**Crystals of space group P4/mmm: formation energy and density of states near the Fermi level**

The formation energy and density of states near the Fermi level given here for 13 crystals of space group P4/mmm are computed values. They come from PBE calculations carried out with CP2K. The mean atomic mass in the table comes from the formula alone. No calculation was needed for it.

| crystal | formation energy (eV/atom) | mean atomic mass (u) | DOS within 0.2 eV of the Fermi level (states/eV per atom) |
|---|---|---|---|
| TiCrN2 | -1.1909 | 32.0 | 0.334 |
| AuPt | 0.0785 | 196.0 | 0.845 |
| Al4AgPd | -0.1350 | 53.7 | 0.326 |
| Ba2TiNbO6 | -2.9728 | 51.1 | 0.216 |
| AlInPt5 | -0.4461 | 159.6 | 0.671 |
| ScGa5Co | -0.4390 | 64.6 | 0.305 |
| Sr2NbSbO6 | -2.2879 | 48.6 | 0.135 |
| RbRu2BiO6 | -0.9660 | 59.3 | 0.495 |
| Ga4AgPt | -0.0976 | 97.0 | 0.375 |
| Ca2TiRuO6 | -2.4004 | 32.5 | 0.350 |
| Mo2SiN | 0.4961 | 58.5 | 0.935 |
| Ti3Pd5 | -0.6060 | 84.5 | 0.703 |
| Al5Ni4Pt | -0.7012 | 56.5 | 0.429 |

There is a tendency for mean atomic mass and formation energy to move in the same direction. Crystals with a higher mean atomic mass mostly show a higher formation energy. An example against the trend is AlInPt5. Its mean atomic mass of 159.6 u exceeds the 58.5 u of Mo2SiN. Its formation energy of -0.4461 eV/atom is nonetheless lower than that of Mo2SiN, which is 0.4961 eV/atom. RbRu2BiO6 and Mo2SiN are almost equal in mean atomic mass. They are far apart in formation energy: -0.9660 eV/atom against 0.4961 eV/atom. Their values of mean atomic mass are 59.3 u and 58.5 u. The formation energy of Mo2SiN is the highest in this set, at 0.4961 eV/atom. At the other end, Ba2TiNbO6 has a formation energy of -2.9728 eV/atom.